### The formation energy, lattice parameter a and band gap of crystals of space group F-43m that contain hydrogen from calculation

Calculated values of formation energy, lattice parameter a and band gap for 9 crystals of space group F-43m that contain hydrogen are collected in the table. All calculations used PBE and were run in SIESTA.

```
crystal   formation energy (eV/atom)  a (Å)  band gap (eV)
NaLiSiH6                       −0.14   7.12          1.430
BaZnFeH6                       −0.14   7.26          1.306
BaMgFeH6                       −0.34   7.33          1.412
BaCdFeH6                       −0.22   7.38          1.532
BaCaFeH6                       −0.55   7.53          1.178
BaGaCuH6                       −0.12   7.56          0.000
BaAlCuH6                       −0.20   7.56          0.000
BaSrFeH6                       −0.58   7.69          1.098
BaInCuH6                       −0.10   7.81          0.000
```

Crystals with a larger lattice parameter a tend to have a smaller band gap. The trend does not hold for BaCdFeH6 relative to BaZnFeH6. The lattice parameter a is larger for BaCdFeH6 (7.38 Å) than for BaZnFeH6 (7.26 Å), while the band gap is larger for BaCdFeH6 (1.532 eV) than for BaZnFeH6 (1.306 eV). At the top of the lattice parameter a scale stands BaInCuH6 with 7.81 Å, at the bottom NaLiSiH6 with 7.12 Å. Moving down the group gives a steady rise in lattice parameter a: BaMgFeH6 7.33 Å, BaCaFeH6 7.53 Å, BaSrFeH6 7.69 Å.